Below, 15 films that contain hafnium are compared by their density of states near the Fermi level and work function. Every entry is a calculated result, obtained with LDA in GPAW 26.7.0. Structural relaxation preceded these calculations and was done with PBE.

\begin{tabular}{lrrrr}
\hline
crystal & crystal structure & film & DOS within 0.2 eV of the Fermi level (states/eV per atom) & work function (eV) \\
\hline
HfSi(010) & Pnma & 7.6 Å & 0.5 & 3.9 \\
HfVGe(001) & I4/mmm & 7.2 Å & 0.8 & 3.5 \\
HfTiSi2(010) & – & 10 Å, Hf at the surface & 0.7 & 4.2 \\
Hf2Cd(001) & I4/mmm & 6.9 Å & 2.0 & 4.4 \\
Hf3Sb(0001) & P6\_3/mmc & 7.7 Å & 1.1 & 4.3 \\
ZrHfN2(110) & P4/mmm & 9.1 Å & 0.4 & 2.6 \\
HfPtGe2(010) & Pmn2\_1 & 11.7 Å & 0.6 & 4.1 \\
HfTiSi2Ge2(110) & F222 & 8.7 Å & 0.5 & 4.3 \\
HfNbC2(110) & P4/mmm & 6.9 Å & 0.3 & 3.7 \\
LuHf(0001) & – & 11 Å, Hf at the surface & 2.0 & 4.2 \\
HfW(100) & Cmmm & 8.3 Å & 1.2 & 3.9 \\
HfC(001) & rock salt & 20.9 Å & 0.1 & 4.5 \\
HfTiN(100) & Pmn2\_1 & 7.9 Å & 0.9 & 3.5 \\
Hf2TiCN2(001) & I4/mmm & 13.7 Å & 0.3 & 2.8 \\
HfPtSi2(100) & Pmn2\_1 & 8.2 Å & 0.4 & 4.5 \\
\hline
\end{tabular}

The density of states near the Fermi level does not follow the work function in any evident way.